# Lattice parameter c and mean nearest-neighbour distance of crystals of space group P6_3/mcm that contain tin

This table lists the lattice parameter c and mean nearest-neighbour distance of 11 crystals of space group P6_3/mcm that contain tin. We calculate all values with PBEsol in GPAW.

```
crystal   c (Å)  mean nearest-neighbour distance (Å)
CuAu2Sn3   5.42                                2.690
Zr5AlSn3   5.83                                2.854
Hf5CuSn3   5.76                                2.788
Ti5Sn3     5.37                                2.719
Y5Sn3      6.47                                3.081
Sc5Sn3     6.00                                2.897
Zr5GaSn3   5.82                                2.838
Hf5CoSn3   5.70                                2.750
Zr5Sn3     5.72                                2.885
Hf5GaSn3   5.76                                2.821
Zr5CuSn3   5.80                                2.810
```

The lattice parameter c ranges from 5.37 Å for Ti5Sn3 to 6.47 Å for Y5Sn3. The data show a tendency for the mean nearest-neighbour distance to follow the lattice parameter c, so crystals with a larger lattice parameter c mostly show a larger mean nearest-neighbour distance. The tendency does not hold for Zr5CuSn3 and Zr5Sn3. Although Zr5CuSn3 has a larger lattice parameter c (5.80 Å, against 5.72 Å for Zr5Sn3), its mean nearest-neighbour distance of 2.810 Å is smaller than the 2.885 Å of Zr5Sn3.